Each row of the table is one of 7 crystals that contain nitrogen, with its band gap and effective electron mass as obtained from r2SCAN+D3(BJ) calculations in the unnamed plane-wave code. Before these calculations, the structures had been relaxed with a different method, PBEsol.

```
crystal       structure  band gap (eV)  electron mass (mₑ)
Ba3B2N4      P2_12_12_1          2.885               1.426
SiGe5N8             I-4          2.737               0.259
ZrHfSi3GeN8          Pm          2.621               0.982
Mg2SiSnN4           I-4          2.620               0.275
Zr2HfSi3N8           Pm          2.394               1.081
Sc3Al2InN6           Cm          1.611               0.498
Sc3InN4            R-3m          1.044               0.454
```

There is no clear connection here between the effective electron mass and the band gap. The band gap ranges from 1.044 eV for Sc3InN4 to 2.885 eV for Ba3B2N4. Among the crystals, 4 contain silicon. Their mean band gap is 2.593 eV, compared with 1.847 eV for the remaining ones.